Density, density of states near the Fermi level and formation energy of crystals of space group P-6m2

This data set contains 8 crystals of space group P-6m2. For each, CP2K with PBE provides the calculated density, density of states near the Fermi level and formation energy.

```
crystal	density (g/cm³)	DOS within 0.2 eV of the Fermi level (states/eV per atom)	formation energy (eV/atom)
Lu2AlAs3	7.5	0.18	-0.878
VW4C5	13.8	0.32	-0.225
W2SiGe	12.5	0.33	0.123
ZrW4C5	13.5	0.35	-0.188
SrInP	4.6	0.41	-0.481
GaIr2Sb	12.8	0.42	-0.102
InCuPCl	4.2	0.62	0.052
Au2PtIr	19.7	1.31	0.261
```

The table's highest formation energy belongs to Au2PtIr (0.261 eV/atom), its lowest to Lu2AlAs3 (-0.878 eV/atom). Crystals with a higher formation energy mostly have a higher density of states near the Fermi level as well. W2SiGe breaks the pattern relative to SrInP. Its formation energy is higher (0.123 eV/atom against -0.481 eV/atom), while its density of states near the Fermi level is lower (0.33 states/eV per atom against 0.41 states/eV per atom).